In this example, UPET 0.3.1 and PET-OMat-S were used to calculate the mean nearest-neighbour distance and surface energy for 12 films that contain tantalum, and the results are collected in the table below.

| crystal | crystal structure | film | mean nearest-neighbour distance (Å) | surface energy (J/m²) |
|---|---|---|---|---|
| TaSi2C3(11-20) | P3m1 | 4.7 Å | 1.8703 | 2.2 |
| MgTa2O6(001) | P4_2/mnm | 18.4 Å | 1.9522 | 1.9 |
| Ta2C(10-10) | CdI2 type | 5.4 Å | 2.1258 | 3.1 |
| Ta2Nb3CN4(110) | I4/mmm | 4.4 Å | 2.1584 | 1.1 |
| TaNbC2(010) | R-3m | 4.7 Å | 2.1811 | 3.0 |
| TiTaCoRu(110) | P4mm | 4.4 Å | 2.4532 | 2.0 |
| TiTaSi2Ge2(110) | F222 | 6.3 Å | 2.4863 | 1.6 |
| TaAl2Pt(010) | Pmc2_1 | 5.7 Å | 2.6126 | 2.1 |
| Ta2CoMo(110) | Heusler | 8.8 Å | 2.6235 | 2.3 |
| TaNbAl6(010) | C2/m | 5.8 Å | 2.7100 | 1.9 |
| TaW(010) | P2/m | 20.4 Å | 2.7395 | 2.7 |
| TaNbSb2(100) | Imm2 | 9.2 Å | 2.7864 | 1.6 |

The largest mean nearest-neighbour distance belongs to TaNbSb2(100), at 2.7864 Å. At the other end sits TaSi2C3(11-20), whose mean nearest-neighbour distance of 1.8703 Å is the smallest in the table. Comparing surface energy and mean nearest-neighbour distance in this table, no clear relation between the two appears.